Maximum shift of a host atom and defect formation energy calculated for point defects in crystals that contain sulfur

This table records the calculated maximum shift of a host atom and defect formation energy for 10 point defects in crystals that contain sulfur. All calculations were done with PBE in GPAW 26.7.0.

```
crystal,crystal structure,defect,max. shift of a host atom (Å),defect formation energy (eV)
CdZnS2,P6_3mc,"S interstitial, cell of 33 atoms",1.12,1.61
RbLuS2,R-3m,"S interstitial, cell of 29 atoms",1.03,1.51
NbSF2,P4/mmm,"S interstitial, cell of 33 atoms",0.69,-0.41
ZnS,wurtzite,"H interstitial, −0.5% biaxial strain in the (0001) plane, cell of 37 atoms",0.53,2.35
Ba3Se2S,P-6m2,"Ba vacancy (site 2 of 4), cell of 35 atoms",0.33,6.42
ZnHgS2,P3m1,"Hg vacancy, cell of 35 atoms",0.28,2.22
PbS,rock salt,"H interstitial, cell of 33 atoms",0.26,1.33
Cd2SeS,R-3m,"S vacancy, cell of 27 atoms",0.24,1.62
W2MoS6,–,"W vacancy (site 2 of 2), sheet, cell of 26 atoms",0.05,6.80
ZrHfGe2S2,P4mm,"S-on-Ge antisite, cell of 24 atoms",0.04,0.24
```

In this table, the maximum shift of a host atom and the defect formation energy showed no clear relation. Of the crystals in the table, the S interstitial in CdZnS2 had the largest maximum shift of a host atom, at 1.12 Å, and the S-on-Ge antisite in ZrHfGe2S2 the smallest maximum shift of a host atom, at 0.04 Å.

Defects carried no charge in these calculations. Their energies were referenced to the pure elements, which served as the source and sink of the exchanged atoms.